## Antimony-doped crystals and their calculated maximum gap near the Fermi level, distance to the site's neighbours and change in volume per atom

The table below lists the maximum gap near the Fermi level, distance to the site's neighbours and change in volume per atom of 16 antimony-doped crystals. All values were calculated with r2SCAN in GPAW.

\begin{tabular}{lrrrrr}
\hline
crystal & crystal structure & defect & max. gap near the Fermi level (eV) & mean distance to neighbours (Å) & change in volume (\%) \\
\hline
HgCdTe2 & P-4m2 & Sb-doped, cell of 32 atoms & 0.311 & 2.740 & -0.371 \\
Cd3Hg2Te5 & R3m & Sb-doped, cell of 30 atoms & 0.218 & 2.745 & -0.358 \\
Ge4Te3Se & Pm & Sb-doped, cell of 32 atoms & 0.314 & 2.749 & 0.348 \\
SiSn & zinc blende & Sb-doped, cell of 32 atoms & 0.510 & 2.639 & 0.571 \\
Cd4Te3Se & R3m & Sb-doped, cell of 32 atoms & 0.838 & 2.771 & 0.996 \\
Si2GeC & I-42d & Sb-doped, cell of 32 atoms & 0.479 & 2.515 & 1.238 \\
Si5Ge9 & R3m & Sb-doped, cell of 42 atoms & 0.677 & 2.620 & 1.482 \\
SiGe3 & P3m1 & Sb-doped, cell of 36 atoms & 0.218 & 2.611 & 1.613 \\
SiGe2 & I-4m2 & Sb-doped, cell of 30 atoms & 0.752 & 2.630 & 1.759 \\
Be3CdSeS3 & P3m1 & Sb-doped, cell of 32 atoms & 0.753 & 2.361 & 1.828 \\
Al4GaInAs6 & C222 & Sb-doped, cell of 24 atoms & 1.525 & 2.615 & 2.127 \\
SiGe2Sn & I-42d & Sb-doped, cell of 32 atoms & 0.455 & 2.717 & 2.149 \\
Si5SnC6 & Cm & Sb-doped, cell of 24 atoms & 1.283 & 2.075 & 3.472 \\
LiHS & Pmc2\_1 & Sb-doped, cell of 24 atoms & 1.933 & 1.700 & 6.275 \\
Si3SnO8 & Cmmm & Sb-doped, cell of 24 atoms & 2.213 & 2.062 & 9.163 \\
C & diamond & Sb-doped, cell of 32 atoms & 3.712 & 1.918 & 10.118 \\
\hline
\end{tabular}

The change in volume per atom and the distance to the site's neighbours move mostly in opposite directions: a larger change in volume per atom usually goes with a smaller distance to the site's neighbours. The tendency does not hold for Sb-doped SiGe2Sn compared with Sb-doped Si2GeC. With 2.149 % its change in volume per atom is larger than the 1.238 % of Sb-doped Si2GeC, while its distance to the site's neighbours of 2.717 Å is larger than 2.515 Å. In the change in volume per atom column, the top value is found for Sb-doped C and the bottom value for Sb-doped HgCdTe2, 10.118 % and -0.371 % respectively.